Computed formation energies, crystals that contain germanium

The table gives formation energies for 8 crystals that contain germanium, calculated with PBEsol in VASP. Unlike the other columns, mean atomic mass follows from the formula alone.

| crystal | formation energy (eV/atom) | mean atomic mass (u) |
|---|---|---|
| Li2ZnGeSe2S2 (Fmm2) | −0.805 | 46.7 |
| Si2GeSnSe8 (Pmmm) | −0.063 | 73.3 |
| Li4Cd2SiGeO8 (Pm) | −2.046 | 30.1 |
| ZrNiGe2 (Pmn2_1) | −0.523 | 73.8 |
| Cd2Ge2Bi3P (C2) | 0.135 | 128.5 |
| NiPdPt2Si2Ge2 (Pm) | −0.562 | 94.6 |
| Ge2SnTe3 (P-3m1) | −0.151 | 107.8 |
| Ni3Pd3Si2Ge (P-6) | −0.637 | 69.3 |

Cd2Ge2Bi3P has the highest formation energy in the table, at 0.135 eV/atom, and Li4Cd2SiGeO8 the lowest, at −2.046 eV/atom. A higher formation energy tends to go with a higher mean atomic mass, though not in every case. Si2GeSnSe8 and NiPdPt2Si2Ge2 are an exception. The formation energy of Si2GeSnSe8, −0.063 eV/atom, exceeds that of NiPdPt2Si2Ge2, −0.562 eV/atom, yet the mean atomic mass of Si2GeSnSe8 is lower: 73.3 u against 94.6 u.